**Computed maximum shift of a host atom and defect formation energy, boron interstitials**

We calculate the maximum shift of a host atom and defect formation energy of 10 boron interstitials with PET-OMAD-S, using UPET 0.3.1, and collect the results in the table below.

```
crystal	crystal structure	defect	max. shift of a host atom (Å)	defect formation energy (eV)
HfTi2N3	P-3m1	B interstitial, cell of 25 atoms	0.432	4.9
HfSi	Pnma	B interstitial, cell of 33 atoms	0.282	1.4
Ti6CN5	Cmmm	B interstitial, cell of 25 atoms	0.315	4.5
PdPtSi2	Pmc2_1	B interstitial, cell of 33 atoms	1.140	2.4
Hf5CN4	R-3m	B interstitial, cell of 31 atoms	1.433	4.4
ZrN	rock salt	B interstitial, cell of 33 atoms	1.482	4.1
LaHg2	P6/mmm	B interstitial, cell of 37 atoms	0.170	2.0
Al12Mo	Im-3	B interstitial, cell of 27 atoms	0.188	0.8
Ru	hcp	B interstitial, cell of 37 atoms	0.116	1.5
TaSiAs	P4/nmm	B interstitial, +1% biaxial strain in the (001) plane, cell of 25 atoms	0.306	2.5
```

For defect formation energy, the values run between 0.8 eV for the B interstitial in Al12Mo and 4.9 eV for the B interstitial in HfTi2N3. In most cases, a higher defect formation energy goes together with a larger maximum shift of a host atom. The tendency does not hold for the B interstitial in HfTi2N3 and the B interstitial in ZrN. With 4.9 eV against 4.1 eV, the B interstitial in HfTi2N3 has the higher defect formation energy, yet its maximum shift of a host atom (0.432 Å) is smaller than that of the B interstitial in ZrN (1.482 Å). We see the same break for the B interstitial in Ti6CN5 compared with the B interstitial in PdPtSi2. The defect formation energy of the B interstitial in Ti6CN5 is higher, at 4.5 eV against 2.4 eV for the B interstitial in PdPtSi2, while its maximum shift of a host atom is smaller, at 0.315 Å against 1.140 Å. Averaging the defect formation energy gives 4.5 eV over the 4 crystals that contain nitrogen and 1.8 eV over the others.

All defects here carry no charge. We take their energies for atoms exchanged with the pure elements.